**Crystals of space group P3m1: effective electron mass, minimum direct gap and effective hole mass**

In this section we look at 12 crystals of space group P3m1, whose effective electron mass, minimum direct gap and effective hole mass were calculated with GLLB-SC in GPAW 26.7.0 and are given in the table below. The starting point for these calculations was a set of structures already relaxed with r2SCAN. We should add that the mean atomic mass does not come from the calculations, since it is fixed by the chemical formula alone.

| crystal | electron mass (mₑ) | minimum direct gap (eV) | mean atomic mass (u) | hole mass (mₑ) |
|---|---|---|---|---|
| BePb2SeS2 | 0.663 | 2.3 | 94 | 0.678 |
| Si7GeC8 | 0.355 | 4.5 | 23 | 0.648 |
| Mg5HgS6 | 0.340 | 2.7 | 43 | 0.605 |
| ZnS | 0.203 | 3.7 | 49 | 0.428 |
| MgCdHgS3 | 0.168 | 1.8 | 72 | 0.481 |
| Zn3HgSeS3 | 0.147 | 1.8 | 71 | 0.409 |
| Ga2InP3 | 0.115 | 1.8 | 58 | 0.245 |
| Ga2AsP | 0.106 | 1.7 | 61 | 0.192 |
| Zn2Hg2SeS3 | 0.092 | 1.0 | 88 | 0.260 |
| MgCdHgSe3 | 0.089 | 1.0 | 96 | 0.268 |
| Ga3AlAs4 | 0.074 | 1.2 | 67 | 0.170 |
| MgCdHgTe3 | 0.068 | 0.8 | 120 | 0.195 |

The effective hole mass ranges from 0.170 mₑ for Ga3AlAs4 up to 0.678 mₑ for BePb2SeS2. On the whole, crystals with a larger effective hole mass also tend to have a larger effective electron mass, although the trend is not without exceptions. Looking closely, MgCdHgSe3 and Ga2InP3 do not fit the pattern. The effective hole mass is 0.268 mₑ for MgCdHgSe3 and 0.245 mₑ for Ga2InP3, while the effective electron mass is 0.089 mₑ for MgCdHgSe3 and 0.115 mₑ for Ga2InP3, so the effective electron mass of MgCdHgSe3 is smaller. Along MgCdHgS3 0.481 mₑ, MgCdHgSe3 0.268 mₑ, MgCdHgTe3 0.195 mₑ, where only one element changes and it descends its group, the effective hole mass decreases at every step. For the 3 crystals that contain gallium, the mean effective hole mass is 0.202 mₑ, and for all the others it is 0.441 mₑ.